The mean nearest-neighbour distance and formation energy shown for these 10 crystals of three elements are calculated values, obtained with MACE-MPA-0+D3(BJ) in MACE. Unlike the other columns, the mean atomic mass comes straight from the formula rather than from the calculations.

```
crystal          mean nearest-neighbour distance (Å)  mean atomic mass (u)  formation energy (eV/atom)
LaAlO3 (P3m1)                                   2.03                    43                      −2.980
Zn5Cd3O8 (Pm)                                   2.02                    50                      −1.397
ZnCdO2 (Pmc2_1)                                 2.04                    52                      −1.354
ZrHfO4 (Cmmm)                                   2.09                    56                      −3.641
HfSnO4 (Cmmm)                                   2.08                    60                      −2.829
Sn2SeS3 (Cm)                                    2.60                    69                      −0.514
MoSeS (R3m)                                     2.45                    69                      −0.842
ZrPtS4 (P3m1)                                   2.47                    69                      −1.016
ZrHf3S8 (P2/m)                                  2.54                    74                      −1.686
WMoSe4 (Pmma)                                   2.53                    99                      −0.652
```

A higher mean atomic mass generally goes with a larger mean nearest-neighbour distance here, although individual crystals may not follow it. The rule does not hold for every pair. WMoSe4 has a higher mean atomic mass than Sn2SeS3 (99 u against 69 u), yet a smaller mean nearest-neighbour distance (2.53 Å against 2.60 Å). The largest mean nearest-neighbour distance in the table belongs to Sn2SeS3, at 2.60 Å, and the smallest mean nearest-neighbour distance to Zn5Cd3O8, at 2.02 Å.